For 10 crystals that contain selenium, the table gives the volume per atom, density and formation energy as obtained from PBE+D3(BJ) calculations carried out with VASP.

```
crystal        structure  volume per atom (Å³)  density (g/cm³)  formation energy (eV/atom)
Mo4TeSe2S5            Pm                18.682            6.145                      −0.811
Mo4Se7S               Pm                19.434            6.897                      −0.718
NbW2MoSe8           P3m1                20.122            8.172                      −0.651
AlGa3Ag4Se4O4        R3m                16.870            6.444                      −0.625
NbInSe2S2           P3m1                21.150            5.624                      −0.532
Sn3SeS5               Cm                23.077            4.760                      −0.498
Sn3SeS5             P3m1                23.007            4.773                      −0.496
RhSe2               Pa-3                18.126            7.965                      −0.446
PtSeS                P-1                18.608            9.106                      −0.414
Sn4Te4SeS3          P3m1                26.601            6.036                      −0.234
```

Crystals with a higher density tend to have a smaller volume per atom, although the trend is not without exceptions. NbW2MoSe8 and AlGa3Ag4Se4O4 show that the rule can fail. The density is higher for NbW2MoSe8 (8.172 g/cm³) than for AlGa3Ag4Se4O4 (6.444 g/cm³), whereas the volume per atom is larger for NbW2MoSe8 (20.122 Å³) than for AlGa3Ag4Se4O4 (16.870 Å³). Although NbW2MoSe8 has the larger volume per atom, it is the denser of the two, because its atoms are heavier on average: 99.03 u against 65.47 u for AlGa3Ag4Se4O4. Since density is the mean atomic mass divided by the volume per atom, the heavier atoms more than make up for the extra room they occupy. A further exception is found for Sn4Te4SeS3 and Sn3SeS5 (P3m1). The density of Sn4Te4SeS3 is higher (6.036 g/cm³ against 4.773 g/cm³), yet its volume per atom is larger (26.601 Å³ against 23.007 Å³). Why is Sn4Te4SeS3 denser than Sn3SeS5 (P3m1) when its volume per atom is larger? The mean atomic mass of Sn4Te4SeS3 is 96.70 u, against 66.16 u for Sn3SeS5 (P3m1). Because density equals the mean atomic mass divided by the volume per atom, the heavier atoms of Sn4Te4SeS3 account for its higher density. Of the crystals listed, PtSeS has the highest density, 9.106 g/cm³, and Sn3SeS5 (Cm) the lowest, 4.760 g/cm³.